Computed band gaps for crystals of space group Pm-3m that contain sulfur

For 8 crystals of space group Pm-3m that contain sulfur, the band gaps given below were calculated with LDA in PySCF. All structures were first relaxed with PBEsol and then used for these calculations. The mean atomic mass is independent of the calculations, being determined by the formula. Band gaps from LDA usually lie below experiment.

```
crystal	band gap (eV)	mean atomic mass (u)
Sn4SeS3	0.0	81.25
Pb4TeS3	0.0	131.57
Pb4Te3S	0.0	155.46
Ca4Te3S	1.5	71.90
Ca4TeS3	1.9	48.01
Ca4S3O	2.1	34.06
Sr4SeS3	2.5	65.70
Ca4SO3	2.7	30.05
```

A mean band gap of 2.0 eV is found for the 4 crystals that contain calcium, compared with 0.6 eV for all others. The mean atomic mass broadly decreases as the band gap increases across the table. The trend does not hold for Sr4SeS3 relative to Ca4TeS3. The band gap is larger for Sr4SeS3 (2.5 eV) than for Ca4TeS3 (1.9 eV), while the mean atomic mass is higher for Sr4SeS3 (65.70 u) than for Ca4TeS3 (48.01 u).